**Calculated band gap and mean nearest-neighbour distance for crystals of space group I-4m2**

This table covers 10 crystals of space group I-4m2. Their band gap and mean nearest-neighbour distance come from PBEsol calculations run in Quantum ESPRESSO.

| crystal | band gap (eV) | mean nearest-neighbour distance (Å) |
|---|---|---|
| Zn2HgS3 | 0.857 | 2.3604 |
| GaIn2Sb3 | 0.000 | 2.7425 |
| Mg3Cd2O5 | 0.862 | 2.0448 |
| CsTlOs4O12 | 0.000 | 2.0252 |
| Mg3SeS2 | 2.854 | 2.4717 |
| AlCuRu2 | 0.000 | 2.6208 |
| NbAl2Ru | 0.000 | 2.7533 |
| Ga2InP3 | 1.135 | 2.3952 |
| Ga3SbN2 | 0.000 | 2.1309 |
| Pb5SeS4 | 0.536 | 2.8398 |

In this table, the mean nearest-neighbour distance and the band gap show no clear relation. The largest mean nearest-neighbour distance in the table belongs to Pb5SeS4, at 2.8398 Å, and the smallest to CsTlOs4O12, at 2.0252 Å. PBEsol usually gives band gaps below the measured values.